**Data on point defects in crystals that contain selenium: distance to the site's neighbours, change in volume per atom, density of states near the Fermi level and substitution energy**

Listed here are 12 point defects in crystals that contain selenium together with their distance to the site's neighbours, change in volume per atom, density of states near the Fermi level and substitution energy, which were computed with rev-vdW-DF2 using VASP 6.6.1.

```
crystal,crystal structure,defect,mean distance to neighbours (Å),change in volume (%),DOS within 0.4 eV of the Fermi level (states/eV per atom),substitution energy (eV)
PtMoTeSe3,P3m1,"As-doped, cell of 24 atoms",2.5772,-3.345,0.50,0.34
TiPtTe2Se2,Pm,"P-doped, cell of 24 atoms",2.4545,-2.996,0.29,0.87
PtSnSe4,P2/m,"In-doped, cell of 24 atoms",2.7591,-2.023,0.25,0.07
NbMoTeSe3,P3m1,"Fe-doped, cell of 24 atoms",2.5525,-1.564,0.28,1.01
ZrMoTe2Se2,P3m1,"As-doped, cell of 24 atoms",2.6203,-0.477,0.42,1.57
Ta2Se,P4/nmm,"W-doped, cell of 24 atoms",3.0088,-0.332,0.61,0.41
NbRhTe2Se2,Pm,"Sb-doped, cell of 24 atoms",2.7579,-0.237,0.31,1.16
TaWSe4,P-3m1,"As-doped, cell of 36 atoms",2.5840,-0.097,0.39,1.66
Pt5Se7S3,P3m1,"Bi-doped, cell of 45 atoms",2.7305,0.715,0.28,0.49
GeSe2,CdI2 type,"In-doped, cell of 27 atoms",2.7239,1.259,0.39,-0.16
PtSe2,CdI2 type,"Cd-doped, cell of 27 atoms",2.7479,1.294,0.29,0.57
TaMoSe4,P-6m2,"Sb-doped, cell of 24 atoms",2.7598,3.039,0.26,3.71
```

The change in volume per atom and the density of states near the Fermi level show no clear relation to each other in this table. Of all the crystals in the table, W-doped Ta2Se shows the highest density of states near the Fermi level (0.61 states/eV per atom) and In-doped PtSnSe4 the lowest (0.25 states/eV per atom).